**Calculated minimum optical phonon frequency, maximum zone-centre phonon frequency without LO shift, density and mean nearest-neighbour distance of crystals of three elements**

Here you find 16 crystals of three elements with their minimum optical phonon frequency, maximum zone-centre phonon frequency without LO shift, density and mean nearest-neighbour distance, each calculated with PBEsol in Quantum ESPRESSO 7.5.

| crystal | min. optical phonon at Γ (cm⁻¹) | max. phonon at Γ, no LO shift (cm⁻¹) | density (g/cm³) | mean nearest-neighbour distance (Å) |
|---|---|---|---|---|
| Mg2SO (P4/mmm) | -197.1 | 481 | 2.912 | 2.38 |
| Mg2SnF6 (P-62m) | 48.6 | 451 | 3.814 | 2.06 |
| NaCuO2 (C2/m) | 149.6 | 663 | 4.265 | 1.97 |
| CuGeP2 (I-42d) | 96.7 | 359 | 4.490 | 2.26 |
| Al3InN4 (Pm) | 130.6 | 769 | 4.505 | 1.91 |
| CrCuS2 (R3m) | 90.6 | 406 | 4.764 | 2.26 |
| SrAl2Te4 (I422) | 36.1 | 343 | 4.853 | 2.75 |
| LaYO3 (R-3c) | -132.7 | 630 | 6.048 | 2.25 |
| AlNiCu (P3m1) | 111.7 | 349 | 6.871 | 2.46 |
| CdHg2Se3 (Imm2) | 22.1 | 185 | 7.235 | 2.65 |
| LaFeO3 (cubic perovskite) | 113.7 | 646 | 7.307 | 2.06 |
| HfGeO4 (Pmmn) | -140.0 | 766 | 8.349 | 1.94 |
| ZrPb2O4 (I4/mmm) | -107.3 | 545 | 8.726 | 2.15 |
| Hf2SN2 (P-3m1) | 120.1 | 621 | 9.878 | 2.24 |
| HfTa3C4 (Pm-3m) | 152.5 | 667 | 14.247 | 2.24 |
| Ti2TaW5 (I4/mmm) | 125.2 | 288 | 15.729 | 2.74 |

The maximum zone-centre phonon frequency without LO shift ranges from 185 cm⁻¹ for CdHg2Se3 up to 769 cm⁻¹ for Al3InN4. You can see a tendency for the maximum zone-centre phonon frequency without LO shift to be lower where the mean nearest-neighbour distance is larger. The tendency breaks for LaYO3 and Mg2SnF6. With 2.25 Å against 2.06 Å, the mean nearest-neighbour distance of LaYO3 is larger, yet its maximum zone-centre phonon frequency without LO shift (630 cm⁻¹) is higher than that of Mg2SnF6 (451 cm⁻¹). Another exception appears for SrAl2Te4 and CdHg2Se3. The mean nearest-neighbour distance of SrAl2Te4 is larger than that of CdHg2Se3, at 2.75 Å versus 2.65 Å, but SrAl2Te4 has a higher maximum zone-centre phonon frequency without LO shift: 343 cm⁻¹ compared with 185 cm⁻¹. If you average the maximum zone-centre phonon frequency without LO shift over the 3 crystals that contain hafnium, you get 685 cm⁻¹. For the remaining crystals you get 470 cm⁻¹. CuGeP2 and HfTa3C4 have nearly the same mean nearest-neighbour distance (2.26 Å and 2.24 Å) but clearly different maximum zone-centre phonon frequencies without LO shift: 359 cm⁻¹ and 667 cm⁻¹. In this table, a negative frequency stands for an imaginary one. An imaginary frequency tells you that the structure is not stable in this form.